The values of formation energy, mean nearest-neighbour distance and minimum direct gap in the table come from PBEsol calculations in VASP 6.6.1 on 10 crystals that contain zirconium.

```
crystal             formation energy (eV/atom)  mean nearest-neighbour distance (Å)  minimum direct gap (eV)
Zr2HfTiO8 (P-1)                         -3.423                                2.010                    2.491
Zr2HfTiO8 (Amm2)                        -3.414                                2.005                    2.857
Zr3SiO8 (P-43m)                         -3.377                                1.904                    3.976
ZrHfTi2O8 (I-4m2)                       -3.290                                1.848                    3.489
Ba3ZrTi2O9 (Cmm2)                       -3.278                                2.111                    2.376
ZrSiO4 (Fmmm)                           -3.004                                1.728                    4.255
BaSrZr2O6 (P-6m2)                       -2.985                                2.255                    2.785
CaZr2PbO6 (R3m)                         -2.927                                2.095                    3.882
ZrZnAl2N4 (Pm)                          -1.160                                1.924                    2.468
Zr2HfTiSe8 (P-42m)                      -1.023                                2.571                    0.236
```

Where the mean nearest-neighbour distance is larger, the minimum direct gap is usually smaller. One exception involves CaZr2PbO6 and ZrZnAl2N4. The mean nearest-neighbour distance of CaZr2PbO6 is larger (2.095 Å against 1.924 Å), but its minimum direct gap is larger (3.882 eV against 2.468 eV). The 5 crystals that contain titanium have a mean minimum direct gap of 2.290 eV, the others one of 3.473 eV.